**Crystals of space group Cm that contain nitrogen, transverse speed of sound, estimated Vickers hardness and density**

This page lists the transverse speed of sound, estimated Vickers hardness and density of 6 crystals of space group Cm that contain nitrogen. I calculated all values with PBE in the unnamed plane-wave code.

```
crystal     transverse speed of sound (km/s)  estimated Vickers hardness (GPa)  density (g/cm³)
Al3GaB2N6                                5.7                                19             3.88
GaAlN2                                   4.9                                17             4.62
Al2Ga3InN6                               4.2                                14             5.31
AlGa4InN6                                4.1                                14             5.72
GaInN2                                   3.4                                11             6.39
AlIn2N3                                  3.4                                10             5.89
```

I see a general tendency for a higher transverse speed of sound to go with a lower density. Of all entries, GaInN2 has the highest density, at 6.39 g/cm³, and Al3GaB2N6 has the lowest, at 3.88 g/cm³. I can't tell from these calculations whether all of the crystals can be made. Some of them have so far only been described on paper.